**Crystals of space group P6_3/mmc: Poisson's ratio, volume per atom, elastic constant C44 and elastic constant C13**

This entry recorded the Poisson's ratio, volume per atom, elastic constant C44 and elastic constant C13 of 15 crystals of space group P6_3/mmc. All values were calculated at the PBEsol level with the unnamed code.

| crystal | Poisson's ratio | volume per atom (Å³) | C44 (GPa) | C13 (GPa) |
|---|---|---|---|---|
| Rb3Cr2Cl9 | 0.28 | 26.3 | 4.10 | 5.1 |
| BaTaS3 | 0.38 | 22.4 | 2.44 | 23.8 |
| BaNbS3 | 0.37 | 22.4 | 3.58 | 25.1 |
| Mg2PtSn | 0.32 | 19.3 | 37.32 | 26.6 |
| ThHg2 | 0.32 | 24.9 | 47.21 | 62.4 |
| Pt2Sn3 | 0.37 | 21.4 | 27.46 | 80.6 |
| AlCuO2 | 0.30 | 9.9 | 39.39 | 94.6 |
| Nb2Al3Pt | 0.25 | 15.4 | 106.31 | 118.3 |
| Au | 0.43 | 17.0 | 19.43 | 142.1 |
| NbNi3 | 0.31 | 11.9 | 73.29 | 143.0 |
| ThPt3 | 0.38 | 18.3 | 28.11 | 153.6 |
| Nb2RuC | 0.35 | 13.5 | 60.52 | 166.3 |
| V4SiC3 | 0.24 | 9.9 | 197.80 | 167.4 |
| TiRe2 | 0.38 | 15.9 | 63.14 | 205.3 |
| HfNbN2 | 0.30 | 10.9 | 131.34 | 212.6 |

The crystals with the larger volume per atom generally had the lower elastic constant C13. Not every crystal followed this tendency. TiRe2, with a volume per atom of 15.9 Å³, had a larger volume per atom than AlCuO2 (9.9 Å³), yet its elastic constant C13 of 205.3 GPa was higher than the 94.6 GPa of AlCuO2.